### Calculated band gap and ionisation energy for films with (110) faces

The table lists the band gap and ionisation energy of 8 films with (110) faces, calculated with PBE in Quantum ESPRESSO.

```
crystal       crystal structure                    film  band gap (eV)  ionisation energy (eV)
MgO(110)            zinc blende                   9.8 Å           2.86                   5.540
LaOF(110)          half-Heusler                   4.1 Å           3.99                   5.325
SiC(110)            zinc blende        18.6 Å, H-capped           1.61                   5.067
Si(110)                    Ia-3         7.1 Å, H-capped           1.12                   4.711
SnC(110)            zinc blende        10.8 Å, H-capped           1.55                   4.524
In2SbP(110)                   –  8 Å, Sb at the surface           0.63                   4.278
Sc4AlN5(110)             I4/mmm                   4.5 Å           0.82                   3.475
Ba2AgSb(110)            Heusler                  11.8 Å           0.20                   2.921
```

At 3.99 eV, the band gap of LaOF(110) is the largest in the set. Ba2AgSb(110) has the smallest, 0.20 eV. A higher ionisation energy usually goes with a larger band gap in this set. MgO(110) and LaOF(110) go the other way. MgO(110) has the higher ionisation energy, 5.540 eV against 5.325 eV, and still its band gap is smaller, 2.86 eV against 3.99 eV.